### Maximum atomic spin moment and maximum gap near the Fermi level in point defects in crystals that contain oxygen

The following table contains calculated maximum atomic spin moment and maximum gap near the Fermi level for 18 point defects in crystals that contain oxygen. The calculations used LAK as implemented in VASP. The crystal structures were relaxed beforehand with PBE, a different method from the one used for these values.

| crystal | crystal structure | defect | max. spin moment of an atom (μB) | max. gap near the Fermi level (eV) |
|---|---|---|---|---|
| CeO2 | fluorite | Ce vacancy, cell of 23 atoms | 0.43 | 1.5 |
| AlInCdO4 | R3m | Cd vacancy, cell of 27 atoms | 0.43 | 1.5 |
| MgZnO2 | P3m1 | 4.17% N | 0.42 | 1.6 |
| SrWO4 | I4_1/a | W vacancy, cell of 23 atoms | 1.36 | 1.9 |
| CrInH2O4 | Pm | H interstitial, cell of 33 atoms | 3.25 | 2.3 |
| BaSrTi2O6 | P4mm | Ba vacancy, cell of 39 atoms | 0.12 | 2.3 |
| SiGeN2O | Cm | 25% Bi | 0.30 | 2.6 |
| LuAlO3 | Cm | Al vacancy (4-fold site), cell of 29 atoms | 0.64 | 2.8 |
| ZrTiO4 | P2_1 | Nb-doped, cell of 24 atoms | 0.36 | 2.8 |
| NaLi7O4 | P-43m | Cd-doped, cell of 48 atoms | 0.19 | 3.3 |
| ZnCO3 | R-3c | Sb-doped, cell of 40 atoms | 0.36 | 3.4 |
| Al2O3 | R-3c | Pb-doped, cell of 40 atoms | 0.23 | 3.4 |
| Ba2LuNbO6 | Fm-3m | Ba vacancy, cell of 29 atoms | 0.19 | 3.5 |
| Hf2SiGeO8 | I-4 | Ta-doped, cell of 24 atoms | 0.75 | 3.5 |
| ZrHf3O8 | I-42m | Hf vacancy (site 2 of 2), cell of 23 atoms | 0.67 | 3.5 |
| Al3GaO6 | R3 | Hg-doped, cell of 40 atoms | 0.17 | 3.7 |
| SiO2 | I-42d | Ag-doped, cell of 24 atoms | 0.81 | 4.0 |
| ZrHfSi2O8 | I-4m2 | 25% B | 0.21 | 4.6 |

In this table the maximum atomic spin moment and the maximum gap near the Fermi level show no clear relation.